Values of density and volume per atom in crystals of space group P2/m

Calculated density and volume per atom (method PBEsol, code CP2K 2026.2) are tabulated for 10 crystals of space group P2/m. The column for mean atomic mass is derived from the formula alone.

| crystal | density (g/cm³) | mean atomic mass (u) | volume per atom (Å³) |
|---|---|---|---|
| ZrCrAgS4 | 4.588 | 54.19 | 19.61 |
| Ti3NbO8 | 4.685 | 30.37 | 10.77 |
| NbVMo2S8 | 4.894 | 49.35 | 16.75 |
| NbCuBr2F | 5.542 | 67.05 | 20.09 |
| NbVMo2O8 | 5.927 | 38.65 | 10.83 |
| Ge3SnO8 | 6.147 | 38.72 | 10.46 |
| PdSnTe2S2 | 6.316 | 90.74 | 23.86 |
| NbVMo2Se8 | 6.866 | 80.63 | 19.50 |
| HfGe3O8 | 6.979 | 43.70 | 10.40 |
| SnPbTeSe | 7.161 | 133.12 | 30.87 |

The mean atomic mass follows the volume per atom in most cases: a larger volume per atom, a higher mean atomic mass. Ti3NbO8 and HfGe3O8 do not follow this: Ti3NbO8 has the larger volume per atom (10.77 Å³ against 10.40 Å³), but its mean atomic mass is lower (30.37 u against 43.70 u). Of all entries, the volume per atom is largest for SnPbTeSe, at 30.87 Å³, and smallest for HfGe3O8, at 10.40 Å³.